Calculated gap between filled and empty levels and defect formation energy of point defects in crystals that contain niobium

In this example we computed the gap between filled and empty levels and defect formation energy of 16 point defects in crystals that contain niobium. Every calculation used PBEsol and was run in Quantum ESPRESSO 7.5.

```
crystal    crystal structure                                               defect  gap between filled and empty levels (eV)  defect formation energy (eV)
TaNbO5                    Pm                    Li interstitial, cell of 29 atoms                                      0.00                          -1.9
NbP                   I4_1md                    Li interstitial, cell of 37 atoms                                      0.00                           0.9
LiNbZnO4              P4_122                     O interstitial, cell of 29 atoms                                      2.31                           1.4
Y2TaNbO8                  C2                     H interstitial, cell of 25 atoms                                      0.14                           1.5
YNbGe2O8                 I-4                     O interstitial, cell of 25 atoms                                      2.64                           1.6
NaLiNb2O6                 R3                  Nb-on-Na antisite, cell of 40 atoms                                      0.00                           1.9
K2NbSbO6                Pmm2            O vacancy (site 3 of 5), cell of 29 atoms                                      0.00                           4.4
K2TaNbO6              P4/mmm                     O interstitial, cell of 31 atoms                                      0.37                           4.6
TaNbP2                    Pc                         Ta vacancy, cell of 31 atoms                                      0.00                           4.7
TaNb3N4                 Pmm2  N vacancy (next to 5 Nb and 1 Ta), cell of 31 atoms                                      0.00                           4.8
TaNb5N6                 Pmm2            N vacancy (site 1 of 4), cell of 23 atoms                                      0.00                           5.0
LiNbS2              P6_3/mmc                         Nb vacancy, cell of 31 atoms                                      0.00                           5.3
NbGaO4                Pmc2_1            O vacancy (site 2 of 4), cell of 23 atoms                                      0.75                           5.7
LiNbO2              P6_3/mmc                          O vacancy, cell of 31 atoms                                      1.15                           5.8
Ta3NbO10                  Pm           O vacancy (site 7 of 10), cell of 27 atoms                                      0.40                           6.0
LaNbSi2O8              I-4m2           Si vacancy (site 1 of 2), cell of 35 atoms                                      0.29                          11.6
```

Looking down the defect formation energy column, we found the largest value for the Si vacancy in LaNbSi2O8 (11.6 eV) and the smallest for the Li interstitial in TaNbO5 (-1.9 eV). We looked for a trend between the gap between filled and empty levels and the defect formation energy and did not find one in this table.